**The density and mean nearest-neighbour distance of crystals that contain bismuth**

This table brings together 16 crystals that contain bismuth and their density and mean nearest-neighbour distance. The numbers come from PET-OMAD-S calculations run in UPET. The mean atomic mass is fixed by the formula, so it is not a calculated result like the rest.

| crystal | density (g/cm³) | mean nearest-neighbour distance (Å) | mean atomic mass (u) |
|---|---|---|---|
| NaAg2BiTe4 (I-42m) | 5.62 | 2.8019 | 120 |
| Li3BiO4 (I-43m) | 5.96 | 2.0073 | 37 |
| CaSn2BiAs (P3m1) | 6.27 | 2.9516 | 112 |
| Ge2BiSb3Te4Se4 (Cm) | 6.31 | 2.7245 | 110 |
| Ga2BiSb (R3m) | 6.50 | 2.6705 | 118 |
| GaIn2Bi2P (I-4m2) | 6.62 | 2.6637 | 125 |
| SrBi (Cmcm) | 6.89 | 3.3866 | 148 |
| Sn3Bi2 (Pn-3m) | 6.93 | 3.1112 | 155 |
| Ba2TaBiO6 (C2/m) | 8.11 | 2.1632 | 76 |
| ScAlBi2O6 (P4/mmm) | 8.24 | 2.0599 | 59 |
| Sr4Hf4Pb4BiAs (P1) | 9.18 | 2.8956 | 156 |
| PbBi (WC type) | 11.48 | 3.4828 | 208 |
| PdBi2 (C2/m) | 11.72 | 2.8352 | 175 |
| PdPtSnBi (P3m1) | 12.38 | 2.7378 | 157 |
| LuPtBi (P4_2/mmc) | 12.97 | 2.8923 | 193 |
| Pt8Bi2Te (P4/mmm) | 17.49 | 2.7817 | 191 |

No crystal here goes above the mean nearest-neighbour distance of PbBi, which is 3.4828 Å, or below that of Li3BiO4, which is 2.0073 Å. As a rule of thumb, the mean atomic mass tends to be higher where the mean nearest-neighbour distance is larger. There are exceptions. Not all crystals follow this pattern. The mean nearest-neighbour distance is larger for CaSn2BiAs (2.9516 Å) than for PdPtSnBi (2.7378 Å), whereas the mean atomic mass of CaSn2BiAs (112 u) is lower than that of PdPtSnBi (157 u). Compare NaAg2BiTe4 with Pt8Bi2Te: the mean nearest-neighbour distance is almost equal, 2.8019 Å against 2.7817 Å, while the mean atomic mass is 120 u against 191 u.